### Computed maximum zone-centre phonon frequency without LO shift and density of crystals of space group P3m1 that contain platinum

For 10 crystals of space group P3m1 that contain platinum, the maximum zone-centre phonon frequency without LO shift and density were computed at the SevenNet-0 level with SevenNet. The values are given in the table.

```
crystal       max. phonon at Γ, no LO shift (cm⁻¹)  density (g/cm³)
PdPtAsI                                        170            9.787
NiPtGe3                                        178            9.528
Mn3Ni2PtSb3                                    197            8.483
NiPtAsI                                        227            9.542
CoNiPt                                         260           13.606
MnFe2Pt                                        274           11.685
Co3NiPt                                        280           11.008
Fe2Co5Pt3                                      313           12.770
Al3CuPt                                        325            7.182
Co3Pt2Si3Ge2                                   344            8.651
```

The maximum zone-centre phonon frequency without LO shift and the density did not follow each other in any evident way. The calculations placed Co3Pt2Si3Ge2 at the top of the range in maximum zone-centre phonon frequency without LO shift, with 344 cm⁻¹, and PdPtAsI at the bottom, with 170 cm⁻¹.